Here we turn to 7 films that contain tellurium, whose density of states near the Fermi level, work function and net spin moment per atom were calculated with LDA. All calculations were made in SIESTA 5.4.2, and the table below sets out the results. The structures used here are not relaxed with the present method but had been relaxed earlier with PBE.

| crystal | crystal structure | film | DOS within 0.2 eV of the Fermi level (states/eV per atom) | work function (eV) | net moment per atom (μB) |
|---|---|---|---|---|---|
| MnFeTe2(10-10) | P-3m1 | 14.4 Å | 0.9 | 4.793 | 1.33 |
| MnTe(10-10) | NiAs type | 14.6 Å | 0.7 | 4.881 | 2.04 |
| MnCrTe2(110) | P4/mmm | 8.6 Å | 0.6 | 4.332 | 2.16 |
| FeTe(10-10) | NiAs type | 7.1 Å | 1.5 | 4.702 | 1.10 |
| Mn3P2Te(100) | – | 8 Å, Te at the surface | 0.8 | 4.633 | 1.14 |
| CrGeTe2(100) | Pnnm | 13.6 Å | 0.3 | 4.601 | 1.00 |
| MnZnTe2(10-10) | P-3m1 | 3.6 Å | 0.5 | 4.827 | 1.12 |

The largest net spin moment per atom in the table belongs to MnCrTe2(110) (2.16 μB), the smallest to CrGeTe2(100) (1.00 μB). Between the density of states near the Fermi level and the net spin moment per atom no clear relation can be seen in this table.